Calculated band gaps of crystals of space group P1

The following 13 crystals of space group P1 are listed with their band gaps, as calculated with HSE03 in the program VASP. Structural relaxation was done beforehand with PBEsol, a different method from that of the calculations themselves. Unlike the other columns, the mean atomic mass is not calculated but taken from the formula of each crystal.

```json
[
  {"crystal": "ZrTi2Si3O12", "mean atomic mass (u)": 25.7, "band gap (eV)": 5.62},
  {"crystal": "TiSi2GeN4O2", "mean atomic mass (u)": 26.5, "band gap (eV)": 3.87},
  {"crystal": "ZrTiSi2N4O2", "mean atomic mass (u)": 28.3, "band gap (eV)": 3.85},
  {"crystal": "ZrNb2Si3O12", "mean atomic mass (u)": 30.7, "band gap (eV)": 1.66},
  {"crystal": "ZrSi3Sn2O12", "mean atomic mass (u)": 33.6, "band gap (eV)": 3.87},
  {"crystal": "ZrHf2Si3O12", "mean atomic mass (u)": 40.2, "band gap (eV)": 6.15},
  {"crystal": "ZrHfTi2O8", "mean atomic mass (u)": 41.1, "band gap (eV)": 3.83},
  {"crystal": "Li6Sb2Se3S3", "mean atomic mass (u)": 44.2, "band gap (eV)": 2.36},
  {"crystal": "Y2Sc2InN5", "mean atomic mass (u)": 45.3, "band gap (eV)": 1.57},
  {"crystal": "W2MoTeO12", "mean atomic mass (u)": 49.0, "band gap (eV)": 1.94},
  {"crystal": "SnO2", "mean atomic mass (u)": 50.2, "band gap (eV)": 3.71},
  {"crystal": "AlGa6InAs4P4", "mean atomic mass (u)": 61.5, "band gap (eV)": 1.78},
  {"crystal": "PdPtTeSeS2", "mean atomic mass (u)": 95.4, "band gap (eV)": 1.27}
]
```

The band gap ranges from 1.27 eV for PdPtTeSeS2 to 6.15 eV for ZrHf2Si3O12. There is a tendency for the mean atomic mass to be lower where the band gap is larger.

One counterexample is SnO2, whose band gap of 3.71 eV is larger than that of ZrNb2Si3O12 (1.66 eV), although its mean atomic mass, 50.2 u, is higher than the 30.7 u of ZrNb2Si3O12. A mean band gap of 3.83 eV is found for the 9 crystals that contain oxygen, against 1.75 eV for all other entries.